**Calculated formation energy, mean nearest-neighbour distance and electron–phonon coupling constant of crystals of space group Cmmm**

The formation energy, mean nearest-neighbour distance and electron–phonon coupling constant of 18 crystals of space group Cmmm were calculated with r2SCAN in the unnamed code and are listed below.

| crystal | formation energy (eV/atom) | mean nearest-neighbour distance (Å) | electron–phonon coupling λ |
|---|---|---|---|
| Ta5V | 0.036 | 2.778 | 1.138 |
| V5Al | -0.131 | 2.515 | 0.789 |
| Ta5W | -0.026 | 2.811 | 0.774 |
| Zr4CN3 | -1.764 | 2.300 | 0.577 |
| Hf4C3O | -1.585 | 2.281 | 0.394 |
| Ti4C3O | -1.547 | 2.133 | 0.377 |
| In3Ni2Ag | -0.131 | 2.656 | 0.374 |
| Y3HfN4 | -1.984 | 2.344 | 0.331 |
| Ti4C3 | -0.964 | 2.116 | 0.323 |
| NbW | -0.040 | 2.786 | 0.299 |
| Co2WMo | 0.176 | 2.616 | 0.270 |
| NbWSi2Ge2 | -0.200 | 2.669 | 0.236 |
| TaWSi2Ge2 | -0.155 | 2.667 | 0.233 |
| HfTaMo4 | -0.141 | 2.743 | 0.230 |
| TaNbMo4 | -0.151 | 2.746 | 0.203 |
| In3Ni2Cu | -0.181 | 2.615 | 0.194 |
| NiCu3 | 0.024 | 2.500 | 0.095 |
| WMoSi2Ge2 | -0.158 | 2.620 | 0.089 |

No clear link between mean nearest-neighbour distance and electron–phonon coupling constant is visible here.